Listed below are 6 crystals of space group P-62m that contain phosphorus together with their band gap and lattice parameter c, as calculated with LDA using GPAW 26.7.0. The column with the mean atomic mass is derived from the formula and not from any calculation.

| crystal | band gap (eV) | c (Å) | mean atomic mass (u) |
|---|---|---|---|
| CaLiP | 1.2 | 4.071 | 26.0 |
| BaNaP | 0.7 | 4.595 | 63.8 |
| SrLiP | 1.1 | 4.269 | 41.8 |
| NaSrP | 1.2 | 4.401 | 47.2 |
| BaLiP | 0.6 | 4.502 | 58.4 |
| MnNiP | 0.0 | 3.376 | 48.2 |

With 4.595 Å, the lattice parameter c of BaNaP is the largest in the table. That of MnNiP, 3.376 Å, is the smallest. A crystal with a higher mean atomic mass usually also has a larger lattice parameter c, with some exceptions. One counterexample is MnNiP, whose mean atomic mass of 48.2 u is higher than that of SrLiP (41.8 u). Its lattice parameter c of 3.376 Å is nevertheless smaller than the 4.269 Å found for SrLiP. The lattice parameter c rises steadily along the series CaLiP 4.071 Å, SrLiP 4.269 Å, BaLiP 4.502 Å, in which one element descends its group of the periodic table.